Results for crystals with the rock-salt structure: Fermi velocities

Using VASP 6.6.1 at the PBEsol level, we calculated the Fermi velocities of 9 crystals with the rock-salt structure. The results are tabulated below. All structures were first relaxed with PBE and then used unchanged in the calculations. The mean atomic mass in the table is not a calculated result but follows directly from the chemical formula.

```
crystal	mean Fermi velocity (×10⁵ m/s)	mean atomic mass (u)
NbC	8.0	52.5
TiC	5.6	29.9
InTe	9.4	121.2
TiSi	3.4	38.0
NiS	6.6	45.4
LaSe	6.7	108.9
VC	4.6	31.5
ZrC	5.6	51.6
HfN	10.7	96.2
```

Sorting the table by mean atomic mass shows the Fermi velocity generally increasing as well, with some exceptions. For TiSi and TiC the pattern is reversed: TiSi has the higher mean atomic mass (38.0 u vs 29.9 u) but the lower Fermi velocity (3.4 ×10⁵ m/s vs 5.6 ×10⁵ m/s).